We calculated the effective electron mass and minimum direct gap of 18 crystals that contain yttrium with r2SCAN, using VASP, and collect the results in the table below. Structural relaxation had been carried out separately with PBEsol before the properties were computed. The column for the mean atomic mass contains values derived from the chemical formulae, not from the calculations.

| crystal | electron mass (mₑ) | mean atomic mass (u) | minimum direct gap (eV) |
|---|---|---|---|
| YAlGa2N4 (P3m1) | 0.2 | 38.92 | 2.51 |
| Ba2YInSe5 (Cmc2_1) | 0.2 | 97.03 | 1.56 |
| YAl2GaN4 (P2/m) | 0.3 | 33.58 | 1.91 |
| YSc2InN4 (I-4m2) | 0.3 | 43.71 | 1.16 |
| Y2AsN (P3m1) | 0.3 | 66.69 | 1.72 |
| Y4Sc2GaInN8 (Cm) | 0.3 | 46.38 | 1.32 |
| YZnGaO4 (R3m) | 0.4 | 41.14 | 3.00 |
| Ca2YInSe5 (Cmc2_1) | 0.4 | 75.42 | 1.87 |
| YGaN2 (R-3m) | 0.4 | 46.66 | 2.49 |
| YScIn2N4 (R-3m) | 0.4 | 52.44 | 1.81 |
| Y3GaO6 (R3) | 0.5 | 43.24 | 5.06 |
| YSc3In3N7 (R3m) | 0.5 | 47.59 | 2.01 |
| Y2ScAlO6 (I4/m) | 0.8 | 34.57 | 3.94 |
| LaY3O6 (P3m1) | 1.0 | 50.16 | 4.80 |
| LaYAl2O6 (R32) | 1.2 | 37.78 | 5.22 |
| LaYTa2O8 (P2) | 1.7 | 59.81 | 4.65 |
| LaYO3 (Pnma) | 2.2 | 55.16 | 5.09 |
| YNbGe2O8 (I-4) | 2.2 | 37.92 | 3.41 |

- The minimum direct gap ranges from 1.16 eV for YSc2InN4 to 5.22 eV for LaYAl2O6.
- The effective electron mass and the minimum direct gap are positively correlated: where the effective electron mass is larger, the minimum direct gap is usually larger too.
- This trend is not without exceptions. YScIn2N4 has a larger effective electron mass than YAlGa2N4 (0.4 mₑ against 0.2 mₑ), yet its minimum direct gap is smaller (1.81 eV against 2.51 eV).